Band gap and elastic constant C13 of crystals of space group R3c

Using PBEsol in GPAW, we computed the band gap and elastic constant C13 of 6 crystals of space group R3c. The table summarizes what came out.

```
crystal  band gap (eV)  C13 (GPa)
ZnSiO3            3.69      126.0
CdSnO3            0.73      111.3
AlGaS3            1.57       59.4
AlInS3            1.59       52.9
AlGaSe3           0.19       46.9
AlInSe3           0.21       43.3
```

The table shows a positive tendency between elastic constant C13 and band gap. A higher elastic constant C13 mostly comes with a larger band gap. CdSnO3 and AlInS3 go against this tendency. The elastic constant C13 of CdSnO3 (111.3 GPa) is higher than that of AlInS3 (52.9 GPa), yet its band gap (0.73 eV) is smaller than the band gap of AlInS3 (1.59 eV). Of the crystals listed, ZnSiO3 has the largest band gap (3.69 eV) and AlGaSe3 has the smallest band gap (0.19 eV).